Calculated values of lattice parameter a, density of states near the Fermi level, formation energy and density for a set of crystals of the Cu3Au type that contain palladium

We ran r2SCAN calculations in GPAW for 6 crystals of the Cu3Au type that contain palladium, and the table shows the resulting lattice parameter a, density of states near the Fermi level, formation energy and density.

```
crystal  a (Å)  DOS within 0.2 eV of the Fermi level (states/eV per atom)  formation energy (eV/atom)  density (g/cm³)
Pd3Ru    3.882                                                        1.5                      0.2234            11.93
FePd3    3.871                                                        0.6                     -0.1631            10.74
AlPd3    3.882                                                        0.7                     -0.6004             9.83
HfPd3    3.988                                                        0.2                     -0.8734            13.03
V3Pd     3.819                                                        1.6                      0.0182             7.73
MgPd3    3.939                                                        0.9                     -0.4703             9.33
```

Among the crystals in the table, Pd3Ru has the highest formation energy at 0.2234 eV/atom, and HfPd3 has the lowest at -0.8734 eV/atom. There is a general trend in the table for the density of states near the Fermi level to be higher where the formation energy is higher. One exception is Pd3Ru. Its formation energy is higher than that of V3Pd (0.2234 eV/atom against 0.0182 eV/atom), yet its density of states near the Fermi level is lower (1.5 states/eV per atom against 1.6 states/eV per atom).